# Crystals that contain oxygen: mean nearest-neighbour distance, minimum direct gap and density

Table entries give the mean nearest-neighbour distance, minimum direct gap and density for 12 crystals that contain oxygen. These values come from rSCAN calculations carried out in VASP. Mean atomic masses are taken from the formula of each crystal.

| crystal | structure | mean nearest-neighbour distance (Å) | mean atomic mass (u) | minimum direct gap (eV) | density (g/cm³) |
|---|---|---|---|---|---|
| SiO2 | Ima2 | 1.605 | 20 | 6.67 | 1.85 |
| Al2O3 | R-3 | 1.843 | 20 | 6.97 | 3.82 |
| Ca2ScNbO6 | Pmm2 | 2.015 | 31 | 3.03 | 3.95 |
| CaZrO3 | cubic perovskite | 2.224 | 36 | 4.20 | 4.29 |
| SiO2 | fluorite | 1.960 | 20 | 2.65 | 4.31 |
| Ge2SnO6 | C2 | 1.765 | 40 | 3.36 | 4.53 |
| CsO | Immm | 2.227 | 74 | 2.17 | 4.71 |
| ScNbO4 | P2/c | 1.960 | 34 | 3.79 | 4.73 |
| NaLaZr2O6 | Fm-3m | 2.228 | 44 | 3.12 | 5.25 |
| ZrTiO4 | P-4m2 | 1.985 | 34 | 2.79 | 5.34 |
| Ba3Zr2HfO9 | P-3m1 | 2.262 | 61 | 4.05 | 6.92 |
| BaTi2PbO6 | P4/mmm | 2.133 | 54 | 2.25 | 7.18 |

The table shows a tendency for the mean nearest-neighbour distance to grow as the mean atomic mass grows. The tendency does not hold for Ge2SnO6 and Ca2ScNbO6. Of the two, Ge2SnO6 has the higher mean atomic mass, at 40 u compared with 31 u. Its mean nearest-neighbour distance, however, is smaller: 1.765 Å compared with 2.015 Å.